Computed mean nearest-neighbour distance and band gap for a set of crystals of space group I4/mmm that contain selenium

The table lists 6 crystals of space group I4/mmm that contain selenium with their mean nearest-neighbour distance and band gap, calculated with LDA in SIESTA. Values of mean atomic mass follow directly from the chemical formula.

<table>
<tr><th>crystal</th><th>mean nearest-neighbour distance (Å)</th><th>band gap (eV)</th><th>mean atomic mass (u)</th></tr>
<tr><td>Ga2SeO2</td><td>2.20</td><td>0.000</td><td>50</td></tr>
<tr><td>SrSe2</td><td>2.71</td><td>0.168</td><td>82</td></tr>
<tr><td>SnSe</td><td>2.96</td><td>0.000</td><td>99</td></tr>
<tr><td>ZnPb4Se5</td><td>2.79</td><td>0.226</td><td>129</td></tr>
<tr><td>CdPb4Se5</td><td>2.89</td><td>0.177</td><td>134</td></tr>
<tr><td>HgPb4Se5</td><td>2.90</td><td>0.000</td><td>142</td></tr>
</table>

Sorting by the mean atomic mass gives no clear ordering of the band gap.